## Electronic permittivity, minimum direct gap and birefringence for a set of crystals that contain titanium

Calculations with LDA in the unnamed plane-wave code were carried out for 10 crystals that contain titanium. The table gives the resulting electronic permittivity, minimum direct gap and birefringence.

| crystal | electronic relative permittivity | minimum direct gap (eV) | birefringence, extraordinary less ordinary index |
|---|---|---|---|
| TiZnO3 (R-3) | 5.948 | 3.1 | -0.237 |
| BaTiO3 (cubic perovskite) | 6.716 | 1.9 | 0.000 |
| BaTiO3 (P4mm) | 6.375 | 2.1 | -0.104 |
| TiO2 (P3_121) | 3.669 | 3.6 | 0.038 |
| CaTiF6 (Fm-3m) | 2.195 | 5.0 | 0.000 |
| ZrTiO4 (I-4m2) | 5.577 | 2.6 | -0.152 |
| Ba2HfTiO6 (Fm-3m) | 5.569 | 2.5 | 0.000 |
| HfTiO4 (F-43m) | 2.736 | 4.1 | 0.000 |
| TiO2 (P4_2/nmc) | 8.085 | 2.4 | -0.432 |
| CdTiO3 (R-3) | 5.799 | 3.2 | -0.162 |

The largest minimum direct gap in the table belongs to CaTiF6, at 5.0 eV. The smallest belongs to BaTiO3 (cubic perovskite), at 1.9 eV. The minimum direct gap and the electronic permittivity tend to move in opposite directions: where the minimum direct gap is larger, the electronic permittivity is mostly lower. TiZnO3 and Ba2HfTiO6 run against this tendency. TiZnO3 has the larger minimum direct gap of the two (3.1 eV against 2.5 eV), yet its electronic permittivity is higher (5.948 against 5.569). The 3 crystals that contain barium have a mean minimum direct gap of 2.2 eV, the remaining ones a mean of 3.4 eV.